The table gives the distance to the site's neighbours and change in volume per atom calculated for 9 gold-doped crystals. The calculations were performed with UPET at the PET-OMat-S level.

```
crystal  crystal structure                      defect  mean distance to neighbours (Å)  change in volume (%)
Pd                     fcc  Au-doped, cell of 27 atoms                            2.806                 0.623
CaNi4O8               R-3m  Au-doped, cell of 26 atoms                            2.006                 3.173
MgF2              P4_2/mnm  Au-doped, cell of 24 atoms                            2.269                 5.595
TiPd2               I4/mmm  Au-doped, cell of 27 atoms                            2.938                 0.547
TiZn2O4             P4_322  Au-doped, cell of 28 atoms                            2.324                 2.521
TaPd3               I4/mmm  Au-doped, cell of 36 atoms                            2.826                 0.352
Li2CuO2               Immm  Au-doped, cell of 25 atoms                            2.033                 3.237
In2CdO4             spinel  Au-doped, cell of 28 atoms                            2.276                 0.461
Zn5SeS4                R3m  Au-doped, cell of 30 atoms                            2.521                 1.093
```

A tendency for the distance to the site's neighbours to be smaller in crystals whose change in volume per atom is larger can be seen in the table. This tendency does not hold for Au-doped Pd and Au-doped In2CdO4. Although Au-doped Pd has the larger change in volume per atom of the two (0.623 % against 0.461 %), its distance to the site's neighbours, 2.806 Å, is larger than that of Au-doped In2CdO4, 2.276 Å.